Record of degree of spin polarisation near the Fermi level and net spin moment per atom for crystals of space group Immm

Below: degree of spin polarisation near the Fermi level and net spin moment per atom for 12 crystals of space group Immm, as calculated with WC in FLEUR. The crystal structures had been relaxed with PBEsol before these calculations. The mean atomic mass in the table was not calculated in these runs. It follows from the formula.

```
crystal,degree of spin polarisation (%),mean atomic mass (u),net moment per atom (μB)
Ni2Pd,80,74.6,0.554
Co2Pd,76,74.8,1.254
VAu2,70,148.3,0.553
Fe2Pd,67,72.7,1.957
Fe2MoB4,61,35.8,0.193
VCo2,36,56.3,0.411
NbCr2N3,22,39.8,0.731
Ti2CrN3,21,31.6,0.310
Nb2VN3,18,46.5,0.148
Sc3FeC4,5,29.8,0.064
Zr2Ti2CrN5,3,40.0,0.261
In4Mo,3,111.0,0.212
```

A higher degree of spin polarisation near the Fermi level tended to go with a larger net spin moment per atom in this table. Against this tendency, the net spin moment per atom of Ni2Pd (0.554 μB) was smaller than that of Fe2Pd (1.957 μB), even though Ni2Pd had the higher degree of spin polarisation near the Fermi level (80 % against 67 %). The largest net spin moment per atom in the table was found for Fe2Pd, at 1.957 μB. The smallest net spin moment per atom was that of Sc3FeC4, at 0.064 μB.